**Table of mean nearest-neighbour distance, minimum optical phonon frequency and maximum zone-centre phonon frequency without LO shift for crystals of space group Pm**

The following table gives the mean nearest-neighbour distance, minimum optical phonon frequency and maximum zone-centre phonon frequency without LO shift of 8 crystals of space group Pm. The values are results of SevenNet-0+D3(BJ) calculations carried out in SevenNet 0.13.0.

| crystal | mean nearest-neighbour distance (Å) | min. optical phonon at Γ (cm⁻¹) | max. phonon at Γ, no LO shift (cm⁻¹) |
|---|---|---|---|
| LaLuAl2O6 | 1.9516 | -163.04 | 860.30 |
| Ga2BiSbTe6 | 2.7521 | 24.24 | 192.64 |
| HfSn3SeS7 | 2.5695 | 24.78 | 303.50 |
| LaLuSc2O6 | 2.1285 | 38.96 | 648.69 |
| ZrHfSn2S8 | 2.5578 | 46.93 | 323.15 |
| In8As3P5 | 2.5575 | 51.18 | 330.34 |
| Ga8As3P5 | 2.3728 | 72.39 | 337.03 |
| Al8As3P5 | 2.3751 | 86.23 | 414.35 |

Sorting the table by mean nearest-neighbour distance shows the maximum zone-centre phonon frequency without LO shift decreasing for the most part. The tendency fails for Al8As3P5 relative to Ga8As3P5: the mean nearest-neighbour distance is larger for Al8As3P5 (2.3751 Å, as against 2.3728 Å), whereas the maximum zone-centre phonon frequency without LO shift is higher (414.35 cm⁻¹, as against 337.03 cm⁻¹).

Any negative phonon frequency in the table is to be read as an imaginary frequency. It indicates that the structure is unstable in this form.